Listed here are 10 crystals of space group Pmn2_1 together with their longitudinal speed of sound and shear modulus, as calculated in UPET 0.3.1 at the PET-OMat-S level. The mean atomic mass given for each crystal follows from its formula alone.

```
crystal     longitudinal speed of sound (km/s)  shear modulus (GPa)  mean atomic mass (u)
InNiPdSb                                  3.81                29.66                100.42
GaNi2Sb                                   4.16                34.04                 77.22
MgAg2SiS4                                 4.62                18.20                 49.55
TiCoGe2                                   5.12                42.26                 63.02
Ti2Ag2SiGe                                5.24                53.22                 68.70
Ni4SiGe3                                  5.31                54.11                 60.09
TiVNiGe                                   5.51                46.64                 57.53
NiRu5                                     6.41               150.24                 94.01
MnCoP2                                    7.05               106.47                 43.95
ZrTiSi2                                   7.21                87.76                 48.82
```

The longitudinal speed of sound ranges from 3.81 km/s for InNiPdSb to 7.21 km/s for ZrTiSi2. The shear modulus and the longitudinal speed of sound tend to go up and down together across the table. The tendency does not hold for ZrTiSi2 and NiRu5. Although ZrTiSi2 has a higher longitudinal speed of sound (7.21 km/s, against 6.41 km/s for NiRu5), its shear modulus of 87.76 GPa is lower than the 150.24 GPa of NiRu5. Calculations of this kind do not show whether all of these crystals can be made, and some exist only on paper.